We report the volume per atom and band gap of 6 crystals that contain oxygen, calculated at the PBE level with SIESTA 5.4.2.

| crystal | volume per atom (Å³) | band gap (eV) |
|---|---|---|
| VMoO5 (I4mm) | 16.70 | 0.000 |
| Bi2O3 (P-3m1) | 16.16 | 1.054 |
| SrZnO2 (P4/mmm) | 14.38 | 0.000 |
| ReO3 (ReO3 type) | 13.53 | 0.000 |
| AlHO2 (Pnnm) | 7.12 | 5.881 |
| Hf2Ti4SiGeO16 (I222) | 11.92 | 2.266 |

On the whole, the data show an inverse tendency, with a smaller band gap mostly found alongside a larger volume per atom. Comparing Bi2O3 with ReO3 illustrates a departure from the trend. With a volume per atom of 16.16 Å³ against 13.53 Å³, Bi2O3 might be expected to follow the pattern, yet its band gap of 1.054 eV is larger than the 0.000 eV found for ReO3. PBE generally yields volumes slightly larger than measured, and hence densities that are slightly too low.